GPAW was used with LDA for all entries. The table holds electron affinity, ionisation energy, minimum direct gap and effective electron mass. It covers 8 single layers that contain sulfur. The geometries were not relaxed in this step. They had been relaxed with PBE+D3(BJ) before.

```json
[
  {"crystal": "SiS2", "electron affinity (eV)": 3.537, "ionisation energy (eV)": 6.65, "minimum direct gap (eV)": 3.31, "electron mass (mₑ)": 0.48},
  {"crystal": "TiSn2S6", "electron affinity (eV)": 6.077, "ionisation energy (eV)": 6.51, "minimum direct gap (eV)": 0.84, "electron mass (mₑ)": 0.69},
  {"crystal": "HfS3", "electron affinity (eV)": 5.170, "ionisation energy (eV)": 6.06, "minimum direct gap (eV)": 0.98, "electron mass (mₑ)": 0.41},
  {"crystal": "Sb2S3", "electron affinity (eV)": 5.414, "ionisation energy (eV)": 6.05, "minimum direct gap (eV)": 0.96, "electron mass (mₑ)": 0.15},
  {"crystal": "Zr2Hf2Se3S5", "electron affinity (eV)": 5.585, "ionisation energy (eV)": 6.02, "minimum direct gap (eV)": 0.52, "electron mass (mₑ)": 0.34},
  {"crystal": "WMo2Se2S4", "electron affinity (eV)": 4.163, "ionisation energy (eV)": 5.88, "minimum direct gap (eV)": 1.71, "electron mass (mₑ)": 0.49},
  {"crystal": "Sb4Se3S3", "electron affinity (eV)": 5.055, "ionisation energy (eV)": 5.57, "minimum direct gap (eV)": 0.83, "electron mass (mₑ)": 0.14},
  {"crystal": "Sb6Te8S", "electron affinity (eV)": 4.329, "ionisation energy (eV)": 5.00, "minimum direct gap (eV)": 0.87, "electron mass (mₑ)": 0.11}
]
```

SiS2 has the largest minimum direct gap in the table, at 3.31 eV. Zr2Hf2Se3S5 has the smallest, at 0.52 eV. The minimum direct gap tends to go against the electron affinity. Crystals whose electron affinity is larger mostly have a minimum direct gap that is smaller. An exception is HfS3 compared with Sb6Te8S. Its electron affinity is larger: 5.170 eV versus 4.329 eV. Its minimum direct gap is larger: 0.98 eV versus 0.87 eV.